**Table: band gaps of crystals that contain zinc**

Listed below are the band gaps of 16 crystals that contain zinc, as calculated with r2SCAN in VASP. Before these calculations, all structures were relaxed with PBEsol. The mean atomic mass is taken from the formula of each crystal rather than from the calculations.

```
crystal	structure	mean atomic mass (u)	band gap (eV)
Mg3ZnSi2O8	Pmc2_1	23.03	4.94
ZnSiO3	R32	28.29	3.96
Sc2Zn2AlGaO8	Pm	31.81	3.34
ZnSiN2	R-3m	30.37	2.88
Zn3CdS4	Pm	54.60	2.35
MgZn4O5	R3m	36.58	1.44
Zn2CdHgS4	Cm	71.50	1.36
Zn3CdO4	R3m	46.57	0.50
Zn3Cd2O5	I-4m2	50.10	0.45
Zr6ZnNi	Pm-3	83.93	0.00
ZnCd2N2	I4/mmm	63.64	0.00
Zr2ZnCu3	P-3m1	73.08	0.00
ZnFeO2	P4/mmm	38.31	0.00
Zn2Fe3Co3C2	P4mm	49.91	0.00
EuZnCdP2	P3m1	78.34	0.00
ZnCd2HgO4	P3m1	69.35	0.00
```

The 3 crystals that contain silicon have a mean band gap of 3.93 eV, while the others average 0.73 eV. On the whole, a larger band gap tends to come with a lower mean atomic mass. This does not hold for Zn2CdHgS4 and ZnFeO2. The band gap of Zn2CdHgS4 is larger (1.36 eV against 0.00 eV), but its mean atomic mass of 71.50 u is higher than the 38.31 u of ZnFeO2.